This table holds mean nearest-neighbour distance and formation energy for 18 crystals that contain platinum. The calculations used PW91 as implemented in SIESTA.

\begin{tabular}{lrrr}
\hline
crystal & structure & mean nearest-neighbour distance (Å) & formation energy (eV/atom) \\
\hline
AlNiCuPt & F-43m & 2.5812 & -0.4374 \\
PdPtIr2Si2Ge2 & Pm & 2.4444 & -0.4786 \\
InAgPt3O8 & R3m & 2.0774 & -0.6801 \\
Pt2SiGe & Pmn2\_1 & 2.5013 & -0.5209 \\
In4Ni3Pt & R3 & 2.6425 & -0.0677 \\
Al3CuPt & P3m1 & 2.5062 & -0.6078 \\
Nb2PtIrMo4 & Pm & 2.5799 & -0.2148 \\
Ta3Nb3AlPt & R3 & 2.6641 & -0.2925 \\
ScAgPt3O8 & R3m & 2.0703 & -1.0620 \\
Cu2PtW & P4/mmm & 2.6626 & 0.3286 \\
Pt2Te3Se & Pm & 2.6777 & -0.2727 \\
CuPt & Cmmm & 2.6162 & -0.1012 \\
Co2Ni4PtIrSi8 & Cm & 2.3225 & -0.5262 \\
Al4Ni3Pt & R3 & 2.4507 & -0.7564 \\
NiPt3Si3Ge & Pm & 2.4089 & -0.5248 \\
Ni3PtPb4 & R3m & 2.7375 & 0.2780 \\
ZnPtAs2 & R3m & 2.4449 & 0.0632 \\
CuPt & R-3m & 2.6785 & -0.1600 \\
\hline
\end{tabular}

In most cases, the crystal with the larger mean nearest-neighbour distance also has the higher formation energy. Compare Ta3Nb3AlPt and ZnPtAs2. Ta3Nb3AlPt has a larger mean nearest-neighbour distance (2.6641 Å, against 2.4449 Å for ZnPtAs2), but a lower formation energy (-0.2925 eV/atom, against 0.0632 eV/atom). In mean nearest-neighbour distance, ScAgPt3O8 sits at the bottom with 2.0703 Å. Ni3PtPb4 sits at the top with 2.7375 Å.